## Table: Drude plasma energy, Fermi velocity and volume per atom of crystals that contain copper

This table covers 11 crystals that contain copper. It shows Drude plasma energy, Fermi velocity and volume per atom. These were computed with r2SCAN, using the unnamed plane-wave code.

| crystal | structure | Drude plasma energy (eV) | mean Fermi velocity (×10⁵ m/s) | volume per atom (Å³) |
|---|---|---|---|---|
| Ti2AlCu | P3m1 | 2.9 | 2.910 | 15.426 |
| AlCuAg2 | I-4m2 | 8.5 | 10.744 | 15.113 |
| Al2CuAg | Heusler | 7.3 | 8.804 | 14.678 |
| TiCuRuW | P4mm | 3.6 | 4.096 | 14.318 |
| CuRuMo2 | Cmmm | 6.1 | 4.794 | 14.079 |
| TiCu | P4/mmm | 6.4 | 3.768 | 14.022 |
| GaCu | P3m1 | 8.8 | 9.251 | 13.975 |
| Cu2AgIr | P4/mmm | 6.3 | 5.346 | 13.478 |
| CuRh | Pmmn | 5.1 | 2.537 | 12.809 |
| TiCu3 | Fm-3m | 4.4 | 3.507 | 12.601 |
| AlCu3 | P-6m2 | 6.7 | 8.886 | 12.325 |

The Drude plasma energy ranges from 2.9 eV for Ti2AlCu to 8.8 eV for GaCu. As a rule, a higher Drude plasma energy comes with a higher Fermi velocity. The rule is not strict. TiCu and CuRuMo2 are one exception. The Drude plasma energy of TiCu is higher (6.4 eV against 6.1 eV). But its Fermi velocity is lower (3.768 ×10⁵ m/s against 4.794 ×10⁵ m/s).